Table of mean nearest-neighbour distance, minimum direct gap and ionisation energy for films that contain aluminium

The following values of mean nearest-neighbour distance, minimum direct gap and ionisation energy were obtained from PBE calculations in VASP 6.6.1 for 11 films that contain aluminium.

```
crystal	crystal structure	film	mean nearest-neighbour distance (Å)	minimum direct gap (eV)	ionisation energy (eV)
Al2InSb3(11-20)	P3m1	6.7 Å	2.718	0.42	4.81
NaAlAsI(110)	Fmmm	11.7 Å	2.657	0.74	4.30
AlGaSbAs(010)	Cm	6.3 Å	2.528	0.68	5.14
Al2InAs2P(100)	Imm2	6.1 Å	2.462	0.72	5.28
Al4SbAsP2(11-20)	R3m	10.1 Å	2.425	0.84	4.98
AlIn2AsP2(100)	Imm2	4.2 Å	2.412	1.99	5.49
Al4GaP5(100)	I-4	13.1 Å	2.340	1.08	5.56
Al3B2As3P2(11-20)	R3m	7.5 Å	2.164	1.02	5.22
AlGaAsN(11-20)	P3m1	7.1 Å	2.029	0.86	4.87
Al2Ga3InN6(100)	–	10 Å, In at the surface	1.915	1.42	5.45
Al4GeO8(001)	C2/m	22.9 Å	1.805	1.95	6.58
```

As a general tendency, the ionisation energy is higher where the minimum direct gap is larger. The tendency does not hold for every pair. For AlGaAsN(11-20), the minimum direct gap is larger than for Al2InAs2P(100) (0.86 eV and 0.72 eV), but the ionisation energy is lower (4.87 eV and 5.28 eV).